Calculated band gaps for crystals that contain selenium

The band gaps of 15 crystals that contain selenium were calculated with LDA, using SIESTA, and are collected in the table. Structural relaxation preceded the calculations and was carried out with HSE06+D3. The column for mean atomic mass is derived from the formula and does not depend on the calculations.

| crystal | structure | band gap (eV) | mean atomic mass (u) |
|---|---|---|---|
| H4SeCN2 | P-42_1m | 3.209 | 15.38 |
| GaSe | P-6m2 | 0.856 | 74.35 |
| As2Se3 | C2/m | 0.542 | 77.35 |
| As2Se3 | Pnma | 0.665 | 77.35 |
| SbAs3Se6 | Pmc2_1 | 0.411 | 82.04 |
| Sb3As5Se12 | Pm | 0.416 | 84.38 |
| Zr3HfSe12 | Cm | 0.392 | 87.49 |
| Sb5As3Se12 | Pm | 0.582 | 89.06 |
| Hf2TiSe5S | P3m1 | 0.000 | 92.42 |
| Sb2Se3 | Pnma | 0.855 | 96.09 |
| InSe | R3m | 0.270 | 96.90 |
| WMoSe4 | Amm2 | 0.985 | 99.28 |
| WMoSe4 | P-6m2 | 0.993 | 99.28 |
| HfSe2 | R-3m | 0.326 | 112.14 |
| BiSe2 | C2/m | 0.663 | 122.31 |

The mean atomic mass shows no systematic dependence on the band gap among these crystals.